Below are 9 crystals of space group Pm. Their lattice parameter a, minimum direct gap and density were computed at the PW91 level with SIESTA 5.4.2. The calculations do not produce the mean atomic mass. That value is fixed by the composition of each crystal.

```
crystal	a (Å)	minimum direct gap (eV)	mean atomic mass (u)	density (g/cm³)
BaCaTi2O6	3.92	2.399	36.91	4.852
TaNbV2O10	4.01	1.794	38.27	4.760
ScAl2BN4	4.76	2.583	20.72	3.365
ScAl2GaN4	5.21	3.293	28.08	3.902
YScAl2N4	5.36	2.642	30.48	3.736
MgScGaSnN4	5.45	1.119	39.22	4.662
ScAl2InN4	5.45	2.314	33.72	4.310
Ga5In3N8	5.47	0.630	50.32	6.209
Al2GaSb2As	6.05	0.356	73.69	4.346
```

Of all the crystals, ScAl2GaN4 has the largest minimum direct gap, with 3.293 eV. At the other end stands Al2GaSb2As, with 0.356 eV. A tendency appears when we sort by the minimum direct gap. As the minimum direct gap becomes larger, the mean atomic mass mostly becomes lower. BaCaTi2O6 and ScAl2InN4 run against this tendency. Although BaCaTi2O6 has the larger minimum direct gap (2.399 eV, compared with 2.314 eV for ScAl2InN4), its mean atomic mass of 36.91 u is higher than the 33.72 u of ScAl2InN4.